**Calculated formation energy and mean nearest-neighbour distance of crystals that contain indium**

The following table contains the calculated formation energy and mean nearest-neighbour distance for 10 crystals that contain indium. All values were obtained with PBE+D4 in CP2K.

```
crystal,structure,formation energy (eV/atom),mean nearest-neighbour distance (Å)
GaIn4Sb5,Imm2,-0.06,2.7684
In3SbAs2,Cm,-0.11,2.6806
In2SbP,P-4m2,-0.08,2.6567
In5As4P,R3m,-0.18,2.6239
In6As5P,Pm,-0.18,2.6237
Al2In2BiSbAs2,Pmm2,-0.10,2.6025
InTlP2,R3m,-0.01,2.5754
ZnIn2Se4,I-42m,-0.57,2.5264
Al2In2SbAs2P,Pmm2,-0.24,2.5083
Ga5In2Sb5N2,Cm,-0.02,2.4322
```

No clear relation between the formation energy and the mean nearest-neighbour distance was found in this table.